For 14 crystals that contain antimony, the minimum direct gaps were calculated with PBEsol, using FLEUR. The results are gathered in the table below. Before these calculations, the structures had been relaxed with another method, r2SCAN. We should keep in mind that the mean atomic mass is taken from the formula. It is not a calculated result.

| crystal | mean atomic mass (u) | minimum direct gap (eV) |
|---|---|---|
| Sr6BiSbN2 (Fm-3m) | 88 | 0.25 |
| Al2SbAs (P3m1) | 63 | 0.27 |
| K3Sb (P6_3/mmc) | 60 | 0.41 |
| GaB2SbP2 (P3m1) | 46 | 0.43 |
| Al2GaSb2As (Imm2) | 74 | 0.48 |
| NaSb (P2_1/c) | 72 | 0.60 |
| Al3SbAs2 (I-4m2) | 59 | 1.10 |
| Al3SbAsP (Imm2) | 51 | 1.11 |
| YNiSb (half-Heusler) | 90 | 1.21 |
| KMgSb (P4/nmm) | 62 | 1.28 |
| BaMg2Sb2 (P-3m1) | 86 | 1.42 |
| Cs2AgSbBr6 (Fm-3m) | 97 | 1.85 |
| Na2AgSbBr6 (Fm-3m) | 76 | 1.85 |
| Li3SbS3 (R-3) | 34 | 2.23 |

- Among the crystals in the table, Li3SbS3 has the largest minimum direct gap (2.23 eV), and Sr6BiSbN2 has the smallest minimum direct gap (0.25 eV).
- If we compare the mean atomic mass with the minimum direct gap, no clear pattern appears in this set of crystals.
- Although Al2SbAs and KMgSb differ little in mean atomic mass (63 u against 62 u), their minimum direct gaps are clearly apart: 0.27 eV against 1.28 eV.